Calculated values of surface energy, work function and density of states near the Fermi level for 14 films with (11-20) faces follow. Method: PBEsol. Program: Quantum ESPRESSO 7.5.

| crystal | crystal structure | film | surface energy (J/m²) | work function (eV) | DOS within 0.2 eV of the Fermi level (states/eV per atom) |
|---|---|---|---|---|---|
| CoPd(11-20) | WC type | 7.9 Å | 2.10 | 4.69 | 1.20 |
| FeCo6(11-20) | R-3m | 4.9 Å | 2.85 | 4.46 | 1.16 |
| HfTiC(11-20) | R3m | 6.3 Å | 3.01 | 3.21 | 0.97 |
| LaCu2(11-20) | P6/mmm | 8.6 Å | 1.30 | 3.50 | 0.80 |
| LiIr(11-20) | WC type | 5.3 Å | 2.11 | 3.99 | 0.75 |
| CoAg2Sn2(11-20) | P-6m2 | 8.8 Å | 1.04 | 4.49 | 0.64 |
| VN(11-20) | WC type | 9.5 Å | 3.68 | 4.16 | 0.53 |
| YTaBe2Si2(11-20) | P-3m1 | 7.4 Å | 1.80 | 4.24 | 0.50 |
| YB2(11-20) | P6/mmm | 9.8 Å | 2.31 | 3.04 | 0.48 |
| In2Bi(11-20) | P6_3/mmc | 10.8 Å | 0.42 | 4.06 | 0.47 |
| TiB2(11-20) | P6/mmm | 6.0 Å | 4.39 | 4.70 | 0.45 |
| NbVN2(11-20) | P-6m2 | 7.1 Å | 3.14 | 4.02 | 0.42 |
| ZrNbCN(11-20) | R3m | 9.6 Å | 2.95 | 3.28 | 0.31 |
| AlB2(11-20) | P6/mmm | 10.5 Å | 2.31 | 4.76 | 0.17 |

In this table, the density of states near the Fermi level does not follow the surface energy in any clear way. Of these crystals, CoPd(11-20) has the highest density of states near the Fermi level, at 1.20 states/eV per atom, and AlB2(11-20) the lowest density of states near the Fermi level, at 0.17 states/eV per atom.